# Calculated mean nearest-neighbour distance, formation energy and density of crystals of space group P2/c that contain oxygen

For 7 crystals of space group P2/c that contain oxygen, the mean nearest-neighbour distance, formation energy and density were calculated with MACE-MPA-0+D3(BJ) using MACE and are given below. Mean atomic masses are obtained from the chemical formula, not from the calculations.

| crystal | mean nearest-neighbour distance (Å) | mean atomic mass (u) | formation energy (eV/atom) | density (g/cm³) |
|---|---|---|---|---|
| LaTaO4 | 2.01 | 64.0 | -3.4750 | 7.70 |
| YTaO4 | 1.99 | 55.6 | -3.4847 | 7.43 |
| LuTaO4 | 1.97 | 70.0 | -3.5239 | 9.86 |
| ScTaO4 | 1.96 | 48.3 | -3.4128 | 6.83 |
| Hg2TeO4 | 1.95 | 84.7 | -0.7071 | 7.06 |
| TaAlO4 | 1.90 | 45.3 | -3.1405 | 7.41 |
| Hg2SO4 | 1.70 | 71.0 | -1.1519 | 6.80 |

The mean nearest-neighbour distance and the density tend to rise together: a larger mean nearest-neighbour distance usually comes with a higher density. ScTaO4 does not follow this tendency: its mean nearest-neighbour distance is larger than that of TaAlO4 (1.96 Å compared with 1.90 Å), yet its density is lower (6.83 g/cm³ compared with 7.41 g/cm³).